# A table of Poisson's ratio, mean nearest-neighbour distance and Young's modulus for crystals that contain aluminium

Here we look at 6 crystals that contain aluminium. For each one, the table gives the Poisson's ratio, mean nearest-neighbour distance and Young's modulus as calculated with r2SCAN using the unnamed plane-wave code.

```
crystal           Poisson's ratio  mean nearest-neighbour distance (Å)  Young's modulus (GPa)
TiAl (NiAs type)           0.2968                               2.8426                    138
AlCuAu2 (I-4m2)            0.4240                               2.6988                     70
ZnAl2Se4 (I-4)             0.2454                               2.4099                     68
ZnAlSeN (R3m)              0.2831                               2.0869                    148
Al4GaInN6 (Cm)             0.2626                               1.9074                    276
Al2SiO5 (Cmcm)             0.2700                               1.7738                    327
```

As a general pattern, the Young's modulus tends to be lower where the mean nearest-neighbour distance is larger. Some crystals may not follow it. Looking closely, TiAl and ZnAl2Se4 do not fit the pattern. The mean nearest-neighbour distance is 2.8426 Å for TiAl and 2.4099 Å for ZnAl2Se4, while the Young's modulus is 138 GPa for TiAl and 68 GPa for ZnAl2Se4, so the Young's modulus of TiAl is higher. Among these crystals, TiAl has the largest mean nearest-neighbour distance (2.8426 Å). The smallest value, 1.7738 Å, is found for Al2SiO5.